**Computed bulk modulus, shear modulus and elastic constant C11 across crystals of two elements**

This table gathers calculated values of bulk modulus, shear modulus and elastic constant C11 for 15 crystals of two elements. The calculations used RPBE and were run in VASP 6.6.1.

| crystal | structure | bulk modulus (GPa) | shear modulus (GPa) | C11 (GPa) |
|---|---|---|---|---|
| InSb | zinc blende | 32.47 | 18 | 49.2 |
| InP | zinc blende | 54.23 | 31 | 81.5 |
| GaAs | zinc blende | 51.31 | 38 | 88.3 |
| SnTe | rock salt | 36.74 | 26 | 102.9 |
| ZnAu | CsCl type | 102.08 | 18 | 107.7 |
| ZnCu | CsCl type | 100.90 | 31 | 108.5 |
| PbS | rock salt | 49.14 | 29 | 113.8 |
| GaP | zinc blende | 70.70 | 50 | 118.3 |
| AlP | zinc blende | 79.15 | 47 | 122.6 |
| TiO2 | rutile | 188.95 | 106 | 238.4 |
| NbAs | I4_1md | 153.76 | 84 | 254.8 |
| NbP | I4_1md | 180.02 | 105 | 313.3 |
| TiRu | CsCl type | 204.62 | 104 | 396.5 |
| AlN | rock salt | 242.65 | 206 | 401.0 |
| WN2 | P-6m2 | 347.88 | 224 | 566.8 |

Down a single group of the periodic table, the shear modulus goes up and down: AlP 47 GPa, GaP 50 GPa, InP 31 GPa. The shear modulus and the elastic constant C11 broadly rise together: where the shear modulus is higher, the elastic constant C11 is mostly higher. The trend does not hold for InP and ZnAu. Although InP has the higher shear modulus (31 GPa versus 18 GPa), its elastic constant C11 of 81.5 GPa is lower than the 107.7 GPa of ZnAu.